Collected here are the elastic constant C33, elastic constant C13, lattice parameter c and elastic constant C12 of 7 crystals of the CdI2 type. None of the values is taken from experiment, since each was obtained in a PBEsol calculation with the unnamed plane-wave code.

```
crystal  C33 (GPa)  C13 (GPa)  c (Å)  C12 (GPa)
LiAg2        114.1         34   6.88       69.2
LiAu2        151.2         55   6.84      128.6
LiCu2        177.0         33   6.40       79.3
Al2Co        290.3         57   6.07       95.9
Nb2Si        255.3        143   5.35      110.6
TaMo2        357.8        201   2.77      179.9
TiMo2        274.1        180   2.77      162.3
```

When one element is exchanged for the next one down its group, as in LiCu2 6.40 Å, LiAg2 6.88 Å, LiAu2 6.84 Å, the lattice parameter c neither rises nor falls consistently. As a rule, though not without exceptions, the crystals with a larger lattice parameter c are those with a lower elastic constant C13. One pair that departs from this trend is LiAg2 and LiCu2. Although the lattice parameter c of LiAg2 is larger (6.88 Å compared with 6.40 Å), its elastic constant C13 of 34 GPa is higher than the 33 GPa found for LiCu2. Averaged over the 3 crystals that contain lithium, the lattice parameter c comes to 6.71 Å, compared with 4.24 Å for the others.